The table lists the change in volume per atom, density of states near the Fermi level and distance to the site's neighbours of 10 point defects in crystals that contain gold, calculated with r2SCAN in the unnamed plane-wave code.

```
crystal       crystal structure                                          defect  change in volume (%)  DOS within 0.4 eV of the Fermi level (states/eV per atom)  mean distance to neighbours (Å)
LaAu                       Cmcm  25% Y, −0.5% biaxial strain in the (001) plane                 −2.66                                                        0.7                             3.14
TiAu                     P4/nmm                                        12.5% Ag                 −0.05                                                        0.5                             2.99
Sr2AlGa3Au4                C222                      In-doped, cell of 30 atoms                  1.49                                                        0.4                             2.78
Ni4AgAuSn4                   Pm                                          25% As                 −3.15                                                        0.4                             2.43
In2AuSn2                   C222                                          25% As                 −2.69                                                        0.4                             2.80
NbAu2                    P6/mmm                      Ti-doped, cell of 27 atoms                 −0.22                                                        0.3                             2.98
CuAu3Sn4                  P-3m1                      As-doped, cell of 32 atoms                 −0.72                                                        0.3                             2.74
In3Ag2Au3Pd4               Imm2                                        16.7% Hg                  0.03                                                        0.3                             2.91
AgAu3                Cu3Au type                      Li-doped, cell of 32 atoms                 −0.73                                                        0.3                             2.87
YAuGe                    P6_3mc                      Hf-doped, cell of 24 atoms                 −1.69                                                        0.3                             3.18
```

Of all entries, In-doped Sr2AlGa3Au4 has the largest change in volume per atom, 1.49 %, and Ni4AgAuSn4 with 25% As the smallest, −3.15 %. The data give no sign of a clear connection between change in volume per atom and density of states near the Fermi level. For the 3 crystals that contain tin, the mean change in volume per atom comes to −2.19 %. The remaining crystals average −0.55 %. Almost the same change in volume per atom (−2.66 % for LaAu with 25% Y, −2.69 % for In2AuSn2 with 25% As) goes with a clearly different density of states near the Fermi level (0.7 states/eV per atom against 0.4 states/eV per atom).